The mean nearest-neighbour distance, effective electron mass, band gap and formation energy of crystals of three elements

The table covers 7 crystals of three elements. Its columns give the mean nearest-neighbour distance, effective electron mass, band gap and formation energy. Every value comes from a calculation with r2SCAN in GPAW 26.7.0.

```
crystal,mean nearest-neighbour distance (Å),electron mass (mₑ),band gap (eV),formation energy (eV/atom)
VCoSi (half-Heusler),2.3362,0.40,0.829,-0.55
CdPbSe2 (P-4m2),2.7445,0.31,1.052,-0.55
MgGeO2 (R-3m),2.1938,0.53,1.242,-1.65
Ag2PtCl6 (Fm-3m),2.5278,0.53,1.648,-0.51
K3SbS4 (I-43m),2.6551,0.61,2.705,-1.09
MgGeO3 (R-3c),1.7946,0.35,3.244,-2.12
HfZnO3 (R3c),1.9925,0.41,4.269,-2.86
```

In band gap, HfZnO3 leads the table with 4.269 eV. VCoSi comes last with 0.829 eV. The formation energy tends to fall as the band gap rises. It is mostly lower where the band gap is larger. Ag2PtCl6 is an exception. Its band gap is larger than that of VCoSi, 1.648 eV against 0.829 eV. Yet its formation energy is higher, -0.51 eV/atom against -0.55 eV/atom. The crystals that contain oxygen number 3. They have a mean band gap of 2.918 eV. For the rest it is 1.558 eV.